### Table of mean nearest-neighbour distance, elastic constant C33 and Debye temperature for crystals of three elements

The table lists the mean nearest-neighbour distance, elastic constant C33 and Debye temperature of 20 crystals of three elements, calculated with PET-OMat-S in UPET 0.3.1. No calculation is required for the mean atomic mass, which is fixed by the formula.

```
crystal                mean atomic mass (u)  mean nearest-neighbour distance (Å)  C33 (GPa)  elastic Debye temperature (K)
LiInTe2 (I-42d)                          94                                2.797       34.1                          142.8
BaGa4Cu3 (P4/mmm)                        76                                2.665       83.8                          228.4
LiYGe (P6_3mc)                           56                                2.718      109.8                          407.2
CoAgSn2 (P-3m1)                         101                                2.647      124.0                          219.4
CrCuTe2 (P4/mmm)                         93                                2.804      127.8                          218.4
BeSiAs2 (I-42d)                          47                                2.297      131.7                          454.4
HfNiN2 (I4_1/amd)                        66                                2.165      145.1                          377.1
Al3As2P (P3m1)                           44                                2.434      145.8                          421.6
CdNi2O4 (I4_1/a)                         42                                1.971      149.4                          376.3
CdAs2O6 (P-31m)                          40                                1.921      150.8                          473.4
NiAuSn2 (R3)                            123                                2.636      157.7                          190.1
HfTaSi2 (R-3m)                          104                                2.604      162.8                          271.6
Ni6SbSe2 (I4mm)                          70                                2.423      174.6                          302.5
FeCo2Cu (P4/mmm)                         59                                2.509      205.2                          439.9
Co2Cu2Ag (R3m)                           71                                2.548      234.3                          337.5
Co3Pd2Pt2 (I4/mmm)                      111                                2.583      237.0                          328.2
TiAl2Cu (R3m)                            41                                2.688      246.2                          390.7
MnAlRu6 (P4/mmm)                         86                                2.638      311.6                          414.9
Co2NiCu (R-3m)                           60                                2.479      337.6                          446.9
CoPtSi (half-Heusler)                    94                                2.387      342.1                          335.6
```

A tendency is seen for the Debye temperature to be lower where the mean atomic mass is higher. One deviation is found for Co3Pd2Pt2 and CrCuTe2. The mean atomic mass is 111 u for Co3Pd2Pt2 and 93 u for CrCuTe2, while the Debye temperature is 328.2 K and 218.4 K, so the Debye temperature of Co3Pd2Pt2 is higher despite its higher mean atomic mass. A further exception is found for Co2NiCu and CdNi2O4: the mean atomic mass of Co2NiCu is higher (60 u against 42 u), yet its Debye temperature is higher (446.9 K against 376.3 K). Of the crystals listed, 3 contain arsenic. Their mean Debye temperature is 449.8 K, against 319.3 K for the remaining entries.